Crystals that contain selenium: effective electron mass and minimum direct gap

Calculated effective electron mass and minimum direct gap are tabulated for 9 crystals that contain selenium. Calculations were done with LDA in GPAW. Relaxation of the structures was done earlier, with PBE, a different method. The mean atomic mass is not a calculated result. It follows from the formula.

```
crystal      structure  electron mass (mₑ)  mean atomic mass (u)  minimum direct gap (eV)
Pb6TeSe4S        P-6m2                0.24                   143                      0.8
MgPbTeSe          P3m1                0.38                   110                      1.8
Ge2Sn2Te3Se         Cm                0.21                   106                      0.4
Ba3Se2S          P-6m2                0.62                   100                      2.1
Sr3Se2S          P-6m2                0.63                    75                      2.4
BeCd2Se2S        I-4m2                0.11                    71                      0.9
Zn3CdSe2S2        P3m1                0.08                    66                      0.5
Zn3SeS2           P3m1                0.12                    57                      1.2
Mg6TeSe4S         P3m1                0.19                    52                      1.3
```

The effective electron mass ranges from 0.08 mₑ for Zn3CdSe2S2 to 0.63 mₑ for Sr3Se2S. A larger effective electron mass mostly goes with a larger minimum direct gap here. Against this trend, the minimum direct gap of Ge2Sn2Te3Se (0.4 eV) is smaller than that of BeCd2Se2S (0.9 eV), even though the effective electron mass of Ge2Sn2Te3Se (0.21 mₑ) is larger than that of BeCd2Se2S (0.11 mₑ).